Change in volume per atom and distance to the site's neighbours across point defects in crystals that contain silicon

Here 9 point defects in crystals that contain silicon appear with their change in volume per atom and distance to the site's neighbours, each computed with MACE-MPA-0 using MACE.

```
crystal    crystal structure                                                             defect  change in volume (%)  mean distance to neighbours (Å)
CoSi                   P2_13                                                             25% Sb                25.567                           2.8735
PtSi                    Pnma                                                             25% Ge                 2.578                           2.6755
TiSi                    Pnma                                                             25% Ge                 2.302                           2.6139
NiPtSi                  Imm2  Pd-doped, +3% biaxial strain in the (110) plane, cell of 24 atoms                 1.089                           2.6772
Si5C                   P-6m2                                         Al-doped, cell of 36 atoms                 0.341                           2.4012
ZrTiSi4                 F222                                                             25% Hf                -0.196                           2.7474
Zn4SiSnO8              F-43m                                          N-doped, cell of 56 atoms                -0.271                           1.7335
Si4Ge3Sn                Pmm2                   12.5% P, +4.5% biaxial strain in the (010) plane                -0.707                           2.4979
Si7Ge5                    R3                                                            14.3% P                -2.108                           2.3827
```

Crystals with a larger change in volume per atom mostly have a larger distance to the site's neighbours as well. TiSi with 25% Ge and ZrTiSi4 with 25% Hf go against this tendency: TiSi with 25% Ge has the larger change in volume per atom (2.302 % against -0.196 %), yet its distance to the site's neighbours is smaller (2.6139 Å against 2.7474 Å). Of all entries, CoSi with 25% Sb reaches the largest distance to the site's neighbours (2.8735 Å), while N-doped Zn4SiSnO8 stays at the smallest (1.7335 Å).